Sheets that contain sulfur, with ionisation energy, electron affinity and band gap

This table holds calculated ionisation energy, electron affinity and band gap for 19 sheets that contain sulfur. The method is PBEsol, and the program is GPAW. The geometries come from an earlier relaxation with PBE, not from the method used for the values.

| crystal | ionisation energy (eV) | electron affinity (eV) | band gap (eV) |
|---|---|---|---|
| PbS | 4.314 | 2.919 | 1.395 |
| Ge4TeS3 | 4.566 | 3.419 | 1.146 |
| ZnAu2SiS4 | 5.149 | 3.480 | 1.669 |
| Ge4Te3S | 4.432 | 3.525 | 0.907 |
| Ge6Sn2Se5S3 | 4.815 | 3.793 | 1.023 |
| MgSnP2S6 | 5.824 | 3.974 | 1.850 |
| CaBiS2F | 5.062 | 4.175 | 0.887 |
| Mo3Se2S4 | 5.745 | 4.176 | 1.569 |
| MnFeP2S6 | 5.231 | 4.495 | 0.736 |
| TaReS4 | 5.697 | 4.521 | 1.176 |
| VReS4 | 5.695 | 4.561 | 1.134 |
| InBiS3 | 6.434 | 4.778 | 1.655 |
| MnBiSbS4 | 5.390 | 4.878 | 0.512 |
| BiPS3 | 5.751 | 5.207 | 0.544 |
| HfSeS | 5.827 | 5.219 | 0.608 |
| Bi4Se3S3 | 6.174 | 5.344 | 0.830 |
| ZrHfTiS6 | 6.247 | 5.540 | 0.707 |
| TiSn3SeS7 | 6.493 | 6.017 | 0.475 |
| HfSnS4 | 6.600 | 6.332 | 0.267 |

Crystals with a larger band gap mostly have a smaller electron affinity. Compare InBiS3 and Ge4Te3S. The band gap of InBiS3 is larger, 1.655 eV against 0.907 eV, but its electron affinity is larger: 4.778 eV against 3.525 eV. The band gap ranges from 0.267 eV for HfSnS4 up to 1.850 eV for MgSnP2S6. Of the crystals here, 3 contain hafnium. The band gap averages 0.527 eV among them and 1.094 eV among the rest.